Crystals of space group C2/m that contain oxygen compared by effective hole mass, minimum direct gap and formation energy

Below are effective hole mass, minimum direct gap and formation energy of 8 crystals of space group C2/m that contain oxygen. None of the values is measured. They were computed in VASP with PBE.

```
crystal    hole mass (mₑ)  minimum direct gap (eV)  formation energy (eV/atom)
SnPbO3              1.169                     1.60                       −1.40
AlBiO3              0.828                     1.55                       −1.92
Ge3SnO8             1.425                     0.88                       −1.59
ZrSiSn2O8           1.752                     2.15                       −2.24
HfSiSn2O8           1.735                     2.11                       −2.28
Ga4GeO8             3.181                     2.01                       −1.80
TiSiSn2O8           1.661                     1.80                       −2.15
Ca2SnTeO6           1.100                     1.94                       −1.98
```

At the top of the effective hole mass range is Ga4GeO8, with 3.181 mₑ. At the bottom is AlBiO3, with 0.828 mₑ. The trend is positive. A larger effective hole mass usually comes with a larger minimum direct gap. Not every pair fits. For Ge3SnO8, the effective hole mass is 1.425 mₑ, larger than the 1.100 mₑ of Ca2SnTeO6. Its minimum direct gap of 0.88 eV is smaller than the 1.94 eV of Ca2SnTeO6. Take TiSiSn2O8 1.661 mₑ, ZrSiSn2O8 1.752 mₑ, HfSiSn2O8 1.735 mₑ. Only one element differs, each a row further down the same group. The effective hole mass shows no steady trend.